### Ionisation energy, electron affinity and minimum direct gap across films that contain aluminium

Calculated ionisation energy, electron affinity and minimum direct gap for 10 films that contain aluminium follow. Method: revTPSS, program: VASP. Structures were relaxed beforehand with PBE.

\begin{tabular}{lrrrrr}
\hline
crystal & crystal structure & film & ionisation energy (eV) & electron affinity (eV) & minimum direct gap (eV) \\
\hline
Y2Al2SeO5(11-20) & – & 11 Å, Se at the surface & 7.106 & 4.31 & 2.801 \\
LiAlO2(001) & P4\_12\_12 & 9.4 Å & 6.316 & 2.38 & 3.933 \\
AlIn2AsP2(11-20) & P3m1 & 8.3 Å & 5.329 & 3.93 & 1.544 \\
AlGa2As3(010) & Imm2 & 6.1 Å & 5.287 & 4.93 & 0.825 \\
AlIn2N3(100) & – & 10 Å, In at the surface & 5.142 & 4.33 & 0.814 \\
AlBiO3(001) & C2/m & 13.5 Å & 5.073 & 3.41 & 1.740 \\
AlInSbN3(100) & – & 10 Å, Sb at the surface & 5.067 & 3.20 & 1.869 \\
InAlSb2(11-20) & R3m & 4.5 Å & 5.043 & 3.75 & 1.429 \\
Al2SbAs(100) & P-4m2 & 19.1 Å & 4.955 & 4.32 & 1.161 \\
Al3As2N(100) & I-4m2 & 9.4 Å & 4.744 & 4.29 & 0.530 \\
\hline
\end{tabular}

Electron affinity and minimum direct gap tend to move in opposite directions: where electron affinity is larger, minimum direct gap is usually smaller. Y2Al2SeO5(11-20) and InAlSb2(11-20) break the pattern. Electron affinity: 4.31 eV for Y2Al2SeO5(11-20), 3.75 eV for InAlSb2(11-20). Minimum direct gap: 2.801 eV for Y2Al2SeO5(11-20), 1.429 eV for InAlSb2(11-20), so the minimum direct gap of Y2Al2SeO5(11-20) is larger.